Calculated longitudinal speed of sound, density, shear modulus and volume per atom for crystals that contain gallium

Below are longitudinal speed of sound, density, shear modulus and volume per atom of 8 crystals that contain gallium. All values were calculated with MACE-MPA-0 in MACE 0.3.16.

<table>
<tr><th>crystal</th><th>structure</th><th>longitudinal speed of sound (km/s)</th><th>density (g/cm³)</th><th>shear modulus (GPa)</th><th>volume per atom (Å³)</th></tr>
<tr><td>Al4GaP5</td><td>I-4m2</td><td>7.525</td><td>2.663</td><td>44</td><td>20.736</td></tr>
<tr><td>ScGa5N6</td><td>R3</td><td>6.897</td><td>5.502</td><td>84</td><td>12.013</td></tr>
<tr><td>Sc2AlGa3P6</td><td>P31m</td><td>5.764</td><td>3.112</td><td>25</td><td>22.760</td></tr>
<tr><td>AlGa5AsP5</td><td>Cm</td><td>5.456</td><td>3.948</td><td>33</td><td>21.220</td></tr>
<tr><td>Ga3SbP2</td><td>Imm2</td><td>5.044</td><td>4.633</td><td>38</td><td>23.470</td></tr>
<tr><td>Ga3In2As5</td><td>C2</td><td>4.160</td><td>5.179</td><td>25</td><td>26.080</td></tr>
<tr><td>AlGaInSb2As</td><td>Cm</td><td>4.090</td><td>4.943</td><td>24</td><td>29.675</td></tr>
<tr><td>AlGaAu</td><td>half-Heusler</td><td>3.783</td><td>8.540</td><td>27</td><td>19.035</td></tr>
</table>

Of all entries, ScGa5N6 has the highest shear modulus, 84 GPa, and AlGaInSb2As the lowest shear modulus, 24 GPa. A larger volume per atom generally goes with a lower shear modulus here, though not in every case. Compare Ga3SbP2 and AlGaAu. Ga3SbP2 has a larger volume per atom (23.470 Å³ vs 19.035 Å³), but its shear modulus is higher: 38 GPa vs 27 GPa. The 5 crystals that contain aluminium have a mean shear modulus of 31 GPa, the rest 49 GPa. Whether each crystal can be made is not shown by calculations of this kind, and some are known only on paper.